## Table of density of states near the Fermi level, change in volume per atom and distance to the site's neighbours, point defects in crystals that contain cobalt

We calculated density of states near the Fermi level, change in volume per atom and distance to the site's neighbours for 17 point defects in crystals that contain cobalt. The runs used PBEsol in VASP 6.6.1. Results are in the table.

| crystal | crystal structure | defect | DOS within 0.4 eV of the Fermi level (states/eV per atom) | change in volume (%) | mean distance to neighbours (Å) |
|---|---|---|---|---|---|
| Al2CoRu | R-3m | 25% Sn | 0.3 | 6.92 | 2.614 |
| CoSi2 | fluorite | Pt-doped, cell of 24 atoms | 0.3 | 2.96 | 2.451 |
| Co | fcc | Sn-doped, cell of 27 atoms | 1.1 | 2.84 | 2.558 |
| V2Co3Si4 | P-3m1 | 8.33% Pd | 0.5 | 1.59 | 2.456 |
| TiCo2 | cubic Laves | 12.5% Zr | 1.4 | 1.55 | 2.800 |
| Co5PdPt4 | P4/mmm | 25% Au | 1.2 | 1.44 | 2.688 |
| CoCuSn2 | P-3m1 | 11.1% Zn | 0.6 | 1.32 | 2.677 |
| Co3NiSi8 | I4/mmm | 6.25% Ge | 0.3 | 0.93 | 2.344 |
| YCo5 | P6/mmm | 10% Cu | 1.3 | 0.55 | 2.417 |
| CoNi2PtSi4 | P2_1/m | 12.5% Zn | 0.3 | 0.52 | 2.530 |
| TaNbCo4 | F-43m | Mn-doped, cell of 24 atoms | 1.4 | 0.49 | 2.333 |
| FeCoB2 | Amm2 | Mn-doped, cell of 24 atoms | 0.7 | 0.46 | 2.119 |
| TiAl2Co2 | I4mm | 25% Ge | 0.8 | 0.37 | 2.431 |
| Al3Co | Cu3Au type | 11.1% Ni | 0.4 | 0.33 | 2.680 |
| Al7Co | P2/m | 3.57% Ge | 0.5 | 0.11 | 2.847 |
| Cr2CoO4 | spinel | Ga-doped, cell of 28 atoms | 0.3 | -0.12 | 1.885 |
| ZrCo2 | cubic Laves | 25% Nb | 1.3 | -1.72 | 2.815 |

Al7Co with 3.57% Ge has the largest distance to the site's neighbours in the table, at 2.847 Å. Ga-doped Cr2CoO4 has the smallest, at 1.885 Å. There is no clear trend between the distance to the site's neighbours and the density of states near the Fermi level here. Compare Co5PdPt4 with 25% Au and Al3Co with 11.1% Ni. Distance to the site's neighbours: 2.688 Å and 2.680 Å, almost equal. Density of states near the Fermi level: 1.2 states/eV per atom and 0.4 states/eV per atom, clearly apart.